For 19 crystals of space group Pc, the band gap and mean nearest-neighbour distance below were calculated with r2SCAN in VASP. No calculation enters the mean atomic mass, which follows from the formula.

| crystal | mean atomic mass (u) | band gap (eV) | mean nearest-neighbour distance (Å) |
|---|---|---|---|
| MgZnCl4 | 38.58 | 5.3 | 2.2841 |
| ScTaO4 | 48.32 | 3.5 | 1.9960 |
| ZrTiO4 | 33.85 | 3.3 | 1.9179 |
| Li2MgSnS4 | 35.64 | 3.1 | 2.4115 |
| Li2AlGaSe4 | 53.31 | 3.0 | 2.4361 |
| ScIn3O6 | 48.54 | 2.5 | 2.1206 |
| ZnAg2SiS4 | 54.68 | 2.2 | 2.2553 |
| MgZn3O4 | 35.56 | 1.9 | 1.9665 |
| ScIn3N4 | 55.68 | 1.2 | 2.1343 |
| ZnCd2HgS4 | 77.38 | 1.1 | 2.4390 |
| RbKSnI6 | 111.63 | 1.1 | 3.0587 |
| Zn2SiGeAs4 | 66.40 | 0.9 | 2.3892 |
| HfVO4 | 48.90 | 0.4 | 1.8954 |
| TaNbP2 | 83.95 | 0.0 | 2.5314 |
| TiWO4 | 49.28 | 0.0 | 2.0017 |
| ZrHf3Si4 | 92.38 | 0.0 | 2.5779 |
| ZrWTe4 | 130.91 | 0.0 | 2.7616 |
| ZrWSe4 | 98.49 | 0.0 | 2.5619 |
| YTaSiGe | 92.64 | 0.0 | 2.6057 |

The mean nearest-neighbour distance is largest for RbKSnI6 (3.0587 Å) and smallest for HfVO4 (1.8954 Å). As a rule, a larger mean nearest-neighbour distance goes with a higher mean atomic mass in this table. Li2MgSnS4 runs against this: its mean nearest-neighbour distance is larger than that of TiWO4 (2.4115 Å against 2.0017 Å), but its mean atomic mass is lower (35.64 u against 49.28 u).